# Calculated work function and mean nearest-neighbour distance of films that contain cadmium

The table below lists the work function and mean nearest-neighbour distance of 9 films that contain cadmium, all calculated with revPBE in SIESTA.

```
crystal	crystal structure	film	work function (eV)	mean nearest-neighbour distance (Å)
Mg6CdHg(10-11)	–	7 Å, Hg at the surface	3.00	2.981
Mg6CdAg(10-11)	–	7 Å, Ag at the surface	3.19	2.939
Mg6CdAu(10-11)	–	7 Å, Au at the surface	3.23	2.876
Mg9CdAg2(111)	–	8 Å, Ag at the surface	3.35	3.058
Zn2Cd5Ag3(11-20)	–	8 Å, Zn at the surface	3.46	2.797
Cd5Cu2Ag3(11-20)	–	8 Å, Cu at the surface	3.50	2.754
Mg9CdBi2(111)	–	8 Å, Bi at the surface	3.51	3.065
ZnCd(11-20)	WC type	10.2 Å	3.51	2.820
CdAg(11-20)	–	8 Å, Ag at the surface	3.52	2.904
```

Of the crystals in the table, Mg9CdBi2(111) has the largest mean nearest-neighbour distance, 3.065 Å, and Cd5Cu2Ag3(11-20) the smallest, 2.754 Å. Comparing the work function and the mean nearest-neighbour distance column, we find no clear trend between them.